Calculated volume per atom and transverse speed of sound for crystals of two elements

Below are volume per atom and transverse speed of sound for 8 crystals of two elements. All values come from PBE calculations run in VASP. With PBE, calculated volumes typically come out slightly large, and the densities correspondingly slightly low.

| crystal | structure | volume per atom (Å³) | transverse speed of sound (km/s) |
|---|---|---|---|
| ZnSe | wurtzite | 23.62 | 2.293 |
| Ni3Ir | Cu3Au type | 11.81 | 2.870 |
| LaN | rock salt | 18.68 | 3.152 |
| WN | NiAs type | 10.24 | 3.814 |
| Nb3Au | Pm-3n | 17.89 | 2.468 |
| WO3 | Cmcm | 14.38 | 3.117 |
| AlCo | CsCl type | 11.59 | 4.215 |
| CO2 | P4_12_12 | 7.83 | 6.541 |

- Crystals with higher transverse speeds of sound mostly have smaller volumes per atom.
- Compare LaN and Ni3Ir. With 3.152 km/s, the transverse speed of sound of LaN is higher than the 2.870 km/s of Ni3Ir, yet its volume per atom, 18.68 Å³, is larger than 11.81 Å³.
- At 23.62 Å³, the volume per atom of ZnSe is the largest in the table. At 7.83 Å³, that of CO2 is the smallest.